# Calculated effective hole mass and effective electron mass of crystals of space group P4/mmm that contain oxygen

This table contains 7 crystals of space group P4/mmm that contain oxygen. Their effective hole mass and effective electron mass were computed with PW91 in SIESTA 5.4.2. The crystal structures had previously been relaxed with PBEsol. The column of mean atomic mass is taken from the formulae and does not depend on the calculations.

| crystal | hole mass (mₑ) | electron mass (mₑ) | mean atomic mass (u) |
|---|---|---|---|
| BaZrGa2O6 | 1.1 | 0.60 | 46.4 |
| BaZrAl2O6 | 0.8 | 0.59 | 37.9 |
| Ba2ScTaO6 | 1.6 | 0.43 | 59.7 |
| HfSnPb2O6 | 1.7 | 0.29 | 80.8 |
| Ca4AsPO | 0.4 | 0.27 | 40.3 |
| Ba2ZrPbO6 | 1.7 | 0.19 | 66.9 |
| Ba2HfPbO6 | 1.8 | 0.17 | 75.6 |

Crystals with a larger effective hole mass tend to have a higher mean atomic mass as well. An exception is formed by BaZrAl2O6 and Ca4AsPO: BaZrAl2O6 has the larger effective hole mass (0.8 mₑ against 0.4 mₑ), yet its mean atomic mass is lower (37.9 u against 40.3 u). Crystals that contain lead, 3 in number, average 1.7 mₑ in effective hole mass, while the remaining crystals average 1.0 mₑ.